Point defects in crystals that contain nitrogen: maximum gap near the Fermi level, outward shift of the neighbours and defect formation energy

The following table collects the calculated maximum gap near the Fermi level, outward shift of the neighbours and defect formation energy of 18 point defects in crystals that contain nitrogen. The calculations were carried out in VASP at the PBEsol level.

| crystal | crystal structure | defect | max. gap near the Fermi level (eV) | mean outward shift of neighbours (Å) | defect formation energy (eV) |
|---|---|---|---|---|---|
| Sc3In2N5 | R-3m | Sc-on-In antisite, cell of 30 atoms | 1.08 | -0.050 | -4.42 |
| ScAl2In3N6 | Cm | Al-on-In antisite (site 3 of 3), cell of 36 atoms | 1.31 | -0.208 | -2.51 |
| Ga3AlN4 | Pm | Al-on-Ga antisite (site 1 of 3), cell of 32 atoms | 2.47 | -0.046 | -1.75 |
| Sc3Al2InN6 | C2 | Sc-on-Al antisite (site 2 of 2), cell of 36 atoms | 1.12 | 0.075 | -1.54 |
| Cu3N | ReO3 type | N vacancy, cell of 31 atoms | 0.30 | -0.106 | 1.30 |
| Sc2AlIn2N5 | Imm2 | N vacancy (site 1 of 5), cell of 29 atoms | 0.65 | -0.018 | 2.03 |
| ScGaN2 | P3m1 | Ga-on-Sc antisite, cell of 36 atoms | 2.13 | -0.105 | 2.25 |
| ScInN2 | R-3m | N vacancy (next to 3 In and 3 Sc), cell of 31 atoms | 0.74 | 0.034 | 2.40 |
| SiGe5N8 | R-3m | N vacancy (next to 4 Ge), cell of 27 atoms | 0.71 | -0.024 | 2.81 |
| ZnSiN2 | P3m1 | Zn vacancy, −0.75% biaxial strain in the (0001) plane, cell of 35 atoms | 0.94 | -0.015 | 3.09 |
| Sc3Al2N5 | C2/m | N vacancy (site 1 of 3), cell of 29 atoms | 0.38 | 0.076 | 3.63 |
| Sr2BBrN2 | R-3m | N vacancy, cell of 23 atoms | 2.71 | -0.162 | 4.07 |
| ScAl2GaN4 | Pm | N vacancy (next to 3 Al and 1 Ga), cell of 31 atoms | 2.17 | 0.030 | 5.17 |
| AlN | zinc blende | Al vacancy, cell of 31 atoms | 2.42 | 0.205 | 6.48 |
| GaN | wurtzite | N-on-Ga antisite, cell of 36 atoms | 0.96 | 0.035 | 8.70 |
| ScAl3In2N6 | P31m | Al vacancy, cell of 35 atoms | 1.30 | 0.318 | 8.97 |
| GaAlN2 | P3m1 | Al vacancy, +0.5% biaxial strain in the (0001) plane, cell of 35 atoms | 2.10 | 0.237 | 9.37 |
| GaAl3N4 | P-42m | Al vacancy (site 1 of 2), −3% biaxial strain in the (001) plane, cell of 31 atoms | 2.37 | 0.172 | 9.47 |

With respect to the defect formation energy, the extremes are the Al vacancy in GaAl3N4 at 9.47 eV and the Sc-on-In antisite in Sc3In2N5 at -4.42 eV. The outward shift of the neighbours and the defect formation energy tend to rise together across the table. An exception is the Sc-on-Al antisite in Sc3Al2InN6 compared with the N vacancy in Sr2BBrN2. Although the Sc-on-Al antisite in Sc3Al2InN6 has the larger outward shift of the neighbours, 0.075 Å against -0.162 Å, its defect formation energy of -1.54 eV is lower than the 4.07 eV of the N vacancy in Sr2BBrN2. Of the crystals listed, 6 contain indium. Their mean defect formation energy is 0.82 eV, while that of the others is 4.55 eV. The defect energies are for neutral defects, with atoms exchanged with the pure elements.